## Crystals that contain tin: elastic constant C44, band gap and shear modulus

The table below holds elastic constant C44, band gap and shear modulus for 7 crystals that contain tin. All values were calculated with PBE+D3 using CP2K.

| crystal | structure | C44 (GPa) | band gap (eV) | shear modulus (GPa) |
|---|---|---|---|---|
| LaSn3 | Cu3Au type | 35.71 | 0.000 | 27.8 |
| Sn2TeSeS2 | P3m1 | 8.81 | 0.000 | 13.9 |
| Sn4SeS7 | P3m1 | 9.77 | 0.971 | 21.0 |
| SnS2 | Fd-3m | 35.31 | 1.021 | 27.3 |
| SnPbBr6 | R3 | 7.34 | 1.356 | 5.8 |
| ZnSnBr6 | R3 | 6.10 | 1.611 | 9.7 |
| SnPbCl6 | R3 | 6.53 | 2.321 | 4.8 |

Where the shear modulus is higher, the band gap is mostly smaller. Counterexample: shear modulus of SnS2 is higher than that of Sn2TeSeS2 (27.3 GPa, 13.9 GPa), yet the band gap of SnS2 is larger (1.021 eV, 0.000 eV). Shear modulus is almost the same for LaSn3 and SnS2, 27.8 GPa and 27.3 GPa. Band gap differs clearly: 0.000 eV and 1.021 eV.